### Films that contain nitrogen: calculated minimum direct gap, ionisation energy and electron affinity

Here we look at 15 films that contain nitrogen. Their minimum direct gap, ionisation energy and electron affinity, given in the table, come from calculations with HSE06 carried out in VASP. We start from structures that had already been relaxed with PBE.

| crystal | crystal structure | film | minimum direct gap (eV) | ionisation energy (eV) | electron affinity (eV) |
|---|---|---|---|---|---|
| Sn3N4(0001) | P6_3/m | 6.9 Å | 1.204 | 6.6 | 5.362 |
| ZnGeN2(11-20) | P3m1 | 9.6 Å | 1.085 | 5.8 | 4.772 |
| YSc2GaN4(110) | – | 10 Å, Ga at the surface | 0.933 | 5.3 | 4.322 |
| GaN(001) | rock salt | 12.8 Å | 2.709 | 5.3 | 4.152 |
| MgGeN2(11-20) | P3m1 | 8.1 Å | 1.906 | 5.7 | 3.828 |
| Al2PN(11-20) | P3m1 | 5.2 Å | 2.490 | 5.9 | 3.600 |
| MgZrN2(11-20) | R-3m | 4.8 Å | 0.888 | 3.9 | 3.137 |
| AlN(110) | zinc blende | 6.2 Å | 3.886 | 6.6 | 2.942 |
| Sc4AlInN6(010) | Cmmm | 20.2 Å | 1.507 | 4.4 | 2.919 |
| AlGaPN(11-20) | P3m1 | 3.5 Å | 3.369 | 6.2 | 2.860 |
| YSc2N3(010) | Immm | 9.4 Å | 1.183 | 3.9 | 2.704 |
| ScGaN2(11-20) | P3m1 | 10.2 Å | 2.902 | 5.0 | 2.094 |
| YScN2(110) | P4/mmm | 4.7 Å | 1.465 | 3.4 | 1.956 |
| ScAlN2(110) | P4/mmm | 8.7 Å | 2.462 | 4.3 | 1.839 |
| Sr2NF(11-20) | R-3m | 7.6 Å | 1.225 | 2.8 | 1.594 |

- Broadly speaking, the crystals with a higher ionisation energy are also those with a larger electron affinity, though the link is a tendency rather than a rule.
- A case that runs against it is AlN(110), whose ionisation energy of 6.6 eV exceeds the 5.3 eV of YSc2GaN4(110), while its electron affinity of 2.942 eV is smaller than the value for YSc2GaN4(110), 4.322 eV.
- Once more the tendency fails for AlGaPN(11-20) and GaN(001). Of the two, AlGaPN(11-20) shows the higher ionisation energy, 6.2 eV against 5.3 eV, but AlGaPN(11-20)'s electron affinity of 2.860 eV is smaller than the value of 4.152 eV obtained for GaN(001).
- The electron affinity ranges from 1.594 eV for Sr2NF(11-20) up to 5.362 eV for Sn3N4(0001).